# Table of band gaps for crystals of space group R3m

The table lists the band gaps of 13 crystals of space group R3m, calculated with HSE06 in the unnamed code. The crystal structures were relaxed beforehand with PBEsol, a different method from the one used for these values. One column is not a calculated result: the mean atomic mass, which is fixed by the formula.

```
crystal     band gap (eV)  mean atomic mass (u)
ZnAlGaO4             3.77                    32
SrTiO3               3.43                    37
Al2GaInBP5           0.91                    40
Y2AlGaN4             1.57                    41
Al4SbAsP2            0.88                    46
Sc4TeSeC2            0.98                    51
ZnCd3SeS3            2.17                    72
GeSnSeS              0.31                    76
CdHgAsBr             0.00                   117
ZnPbTeSe             0.00                   120
CdPbTeSe             0.50                   132
Hg5Te2Se2S           0.00                   145
HgPbTeSe             0.00                   154
```

For ZnPbTeSe 0.00 eV, CdPbTeSe 0.50 eV, HgPbTeSe 0.00 eV, where a single element moves down its group, the band gap shows no steady trend. A larger band gap mostly goes with a lower mean atomic mass in this table. Against this tendency, ZnCd3SeS3 has a larger band gap than Al2GaInBP5 (2.17 eV against 0.91 eV) and still a higher mean atomic mass (72 u against 40 u). Grouping the crystals helps here: the 3 that contain mercury have a mean band gap of 0.00 eV, the rest a mean of 1.45 eV.

Calculations of this kind do not show whether all of these crystals can be made, and some of them exist only on paper.